Computed formation energy and volume per atom for a set of crystals that contain manganese

The entries of the following table give the formation energy and volume per atom of 13 crystals that contain manganese, as computed with PBE+U in VASP. The column for the mean atomic mass requires no calculation, as its values are determined by the chemical formula alone. Calculations of this kind do not show whether all of these crystals can actually be made, and some of them exist only on paper.

<table>
<tr><th>crystal</th><th>structure</th><th>formation energy (eV/atom)</th><th>mean atomic mass (u)</th><th>volume per atom (Å³)</th></tr>
<tr><td>EuMn6SiGe5</td><td>Cmcm</td><td>-0.221</td><td>67.1</td><td>14.6</td></tr>
<tr><td>MnAg2SnO4</td><td>Pc</td><td>-1.281</td><td>56.7</td><td>16.2</td></tr>
<tr><td>Cs4Mn3NiF12</td><td>R-3m</td><td>-2.923</td><td>49.2</td><td>17.9</td></tr>
<tr><td>Sr3MnAlO6</td><td>C2/c</td><td>-2.928</td><td>40.1</td><td>13.9</td></tr>
<tr><td>TiMnAgO4</td><td>Pnma</td><td>-2.205</td><td>39.2</td><td>12.4</td></tr>
<tr><td>MnCr2Ge2O6</td><td>Pnnm</td><td>-1.767</td><td>36.4</td><td>12.8</td></tr>
<tr><td>Mn9ZnCo2O16</td><td>C2</td><td>-1.932</td><td>33.3</td><td>11.4</td></tr>
<tr><td>Mn3FeCo2O8</td><td>R-3m</td><td>-1.746</td><td>33.3</td><td>11.1</td></tr>
<tr><td>K3MnCu2F9</td><td>P4/mmm</td><td>-2.598</td><td>31.4</td><td>14.2</td></tr>
<tr><td>KV4Mn3O12</td><td>P1</td><td>-2.297</td><td>30.0</td><td>10.7</td></tr>
<tr><td>LiMn3O4</td><td>C2/m</td><td>-2.054</td><td>29.5</td><td>10.5</td></tr>
<tr><td>Na2MnCuF6</td><td>P4mm</td><td>-2.592</td><td>27.8</td><td>14.0</td></tr>
<tr><td>Li4Mn3AlO8</td><td>C2</td><td>-2.350</td><td>21.7</td><td>9.2</td></tr>
</table>

Among all entries, the largest volume per atom is found for Cs4Mn3NiF12 and the smallest volume per atom for Li4Mn3AlO8, with values of 17.9 Å³ and 9.2 Å³ respectively. On the whole, the mean atomic mass follows the volume per atom, with crystals of larger volume per atom mostly showing a higher mean atomic mass.

A counterexample is provided by Na2MnCuF6, whose volume per atom of 14.0 Å³ is larger than the 11.1 Å³ of Mn3FeCo2O8, while its mean atomic mass of 27.8 u is lower than that of Mn3FeCo2O8, which is 33.3 u. Taking the 9 crystals that contain oxygen as one group, their mean volume per atom comes to 12.0 Å³, against 15.2 Å³ for all other crystals in the table.